The table lists the Debye temperature and formation energy of 8 crystals of space group F-43m, calculated with PET-OMat-S in UPET 0.3.1.

```
crystal	elastic Debye temperature (K)	formation energy (eV/atom)
Mn2CoSi	587.28	-0.4101
ZrInFeCo	413.86	-0.1609
ZnCo4CuS8	379.64	-0.4742
FeCoRuGe	356.36	-0.1290
TiNbAlMo	321.29	-0.2235
InMo4Se8	263.06	-0.5681
ErYCdHg	186.99	-0.4131
KNdMgHg	153.06	0.0287
```

Across these crystals, the formation energy varies without a clear dependence on the Debye temperature.